Basal-plane Drude plasma energy, product of resistivity and mean free path and formation energy of crystals of three elements

The table below lists the basal-plane Drude plasma energy, product of resistivity and mean free path and formation energy of 8 crystals of three elements, all calculated with PBEsol in GPAW 26.7.0.

```
crystal  structure  basal-plane Drude plasma energy (eV)  resistivity × mean free path (×10⁻¹⁶ Ω m²)  formation energy (eV/atom)
TaWN          P3m1                                 6.842                                        6.37                     −0.4605
TaWMo         P3m1                                 7.112                                        8.40                     −0.0977
Ta2VC3       P-3m1                                 5.506                                        8.97                     −0.5830
CoNiSn2     P4/mmm                                 4.888                                       11.00                      0.0211
MoSiC2         R3m                                 3.413                                       19.06                      0.2960
WMoGe4      P4/mmm                                 2.534                                       28.32                     −0.1530
TaSiSb      P4/nmm                                 2.588                                       36.36                     −0.3899
NaAlGe      P4/nmm                                 2.367                                       63.12                     −0.1903
```

Crystals with a higher basal-plane Drude plasma energy tend to have a smaller product of resistivity and mean free path, though there are exceptions. Exceptions exist. Take TaWMo: its basal-plane Drude plasma energy, 7.112 eV, is higher than that of TaWN, 6.842 eV. Yet its product of resistivity and mean free path, 8.40 ×10⁻¹⁶ Ω m², is larger than that of TaWN, 6.37 ×10⁻¹⁶ Ω m². At the top end of the product of resistivity and mean free path range sits NaAlGe with 63.12 ×10⁻¹⁶ Ω m², and at the bottom end sits TaWN with 6.37 ×10⁻¹⁶ Ω m².